I calculated the formation energy and volume per atom for 8 crystals that contain silicon with PET-OMat-S, using UPET 0.3.1, and put the results in the table below. The mean atomic mass doesn't come out of the calculations at all. It is fixed by the formula.

| crystal | structure | formation energy (eV/atom) | volume per atom (Å³) | mean atomic mass (u) |
|---|---|---|---|---|
| ZrPtSi2 | Pmma | -0.686 | 16.63 | 85.62 |
| NiRu3Si3Ge | Pm | -0.461 | 13.66 | 64.85 |
| Co2SiGe | Pmma | -0.189 | 12.21 | 54.65 |
| NiIr2RuSi8 | P2/m | -0.416 | 15.00 | 64.07 |
| Ni2Pt2SiGe3 | Pm | -0.426 | 14.84 | 94.19 |
| IrSi2 | fluorite | -0.507 | 15.64 | 82.80 |
| TiSi5C6 | P3m1 | -0.192 | 10.96 | 21.70 |
| NbVSi2 | Pmmm | -0.275 | 14.57 | 50.00 |

Going up in formation energy, the volume per atom mostly goes down: a higher formation energy tends to come with a smaller volume per atom. NiIr2RuSi8 and NiRu3Si3Ge go against it. The formation energy of NiIr2RuSi8 is higher than that of NiRu3Si3Ge (-0.416 eV/atom and -0.461 eV/atom), but the volume per atom of NiIr2RuSi8 is larger: 15.00 Å³ compared with 13.66 Å³. The volume per atom ranges from 10.96 Å³ for TiSi5C6 up to 16.63 Å³ for ZrPtSi2. Bear in mind that some of these crystals exist only on paper, and calculations like these don't show which ones can be made.